# Crystals of the CsCl type that contain cobalt, calculated lattice parameter a and net spin moment per atom

The lattice parameter a and net spin moment per atom given here for 13 crystals of the CsCl type that contain cobalt come from r2SCAN calculations in GPAW.

| crystal | a (Å) | net moment per atom (μB) |
|---|---|---|
| ZrCo | 3.210 | 0.5 |
| CoSi | 2.770 | 0.4 |
| ZnCo | 2.864 | 0.6 |
| CoPd | 3.019 | 1.2 |
| AlCo | 2.829 | 0.1 |
| GaCo | 2.852 | 0.2 |
| TaCo | 3.076 | 0.0 |
| CoGe | 2.897 | 0.5 |
| VCo | 2.899 | 1.0 |
| CoMo | 3.000 | 1.2 |
| FeCo | 2.844 | 2.4 |
| CoW | 3.002 | 0.0 |
| MnCo | 2.847 | 2.0 |

The lattice parameter a shows no clear dependence on the net spin moment per atom in these data.